## Crystals that contain niobium: effective electron masses

Calculated values (PBEsol, SIESTA) of the effective electron masses are tabulated for 9 crystals that contain niobium. Relaxation of the structures had been done with PBE in advance. The column of mean atomic mass was obtained from the formula alone.

```
crystal        structure  electron mass (mₑ)  mean atomic mass (u)
TaNbAg2O6             C2                 0.7                    59
Ta3NbO10            Pmm2                 0.6                    57
LuYNb2O8              P1                 2.0                    48
Na4Ta2NbBiO12     I4/mmm                 0.4                    47
YNbO4               P2_1                 1.9                    41
Li2TaNbO6            R-3                 0.6                    38
TaNbH2O6              R3                 0.7                    37
KNaNb2O6             R3m                 0.9                    34
NaNb2HO6              R3                 1.0                    31
```

The largest effective electron mass in the table is found for LuYNb2O8 (2.0 mₑ), the smallest for Na4Ta2NbBiO12 (0.4 mₑ). Sorting by the mean atomic mass gives no clear ordering of the effective electron mass. Mean effective electron mass: 0.6 mₑ for the 5 crystals that contain tantalum, 1.4 mₑ for all others.